# Data on crystals that contain zirconium: band gaps

The table lists the band gaps of 14 crystals that contain zirconium, calculated with PBE in FLEUR MaX-R8.1. Structures used here come from an earlier relaxation with PBE+D3(BJ). No calculation is needed for the mean atomic mass, which follows from the formula.

```
crystal,structure,mean atomic mass (u),band gap (eV)
ZrS2,P6_3mc,51.8,0.804
ZrTe2,CdI2 type,115.5,0.000
ZrSn4Se2S8,P3m1,65.4,0.527
ZrTiSn2S8,P2/m,52.7,0.000
ZrHf2Se2S4,C2/m,81.6,0.528
ZrS3,P2_1/m,46.9,1.027
ZrSnSeS3,P3m1,64.2,0.365
ZrHfTeSeS2,Pm,90.1,0.000
ZrHf2TiS8,P2/m,62.7,0.362
Zr3SeS5,P3m1,57.0,0.347
ZrHf2Se5S,P3m1,97.2,0.218
ZrPtS4,P2/m,69.1,0.588
ZrS2,CdI2 type,51.8,0.651
ZrTeSe,R3m,99.3,0.000
```

The mean atomic mass hardly differs between ZrTiSn2S8 (52.7 u) and ZrS2 (CdI2 type) (51.8 u), while the band gap does: 0.000 eV against 0.651 eV. Where the mean atomic mass is higher, the band gap is mostly smaller.

ZrHf2Se2S4 departs from this pattern relative to ZrTiSn2S8. Its mean atomic mass is higher, 81.6 u against 52.7 u, while its band gap is larger, 0.528 eV against 0.000 eV. ZrPtS4 and Zr3SeS5 also break the tendency: ZrPtS4 has the higher mean atomic mass (69.1 u against 57.0 u), yet its band gap is larger (0.588 eV against 0.347 eV). The mean band gap is 0.000 eV for the 3 crystals that contain tellurium and 0.492 eV for the others.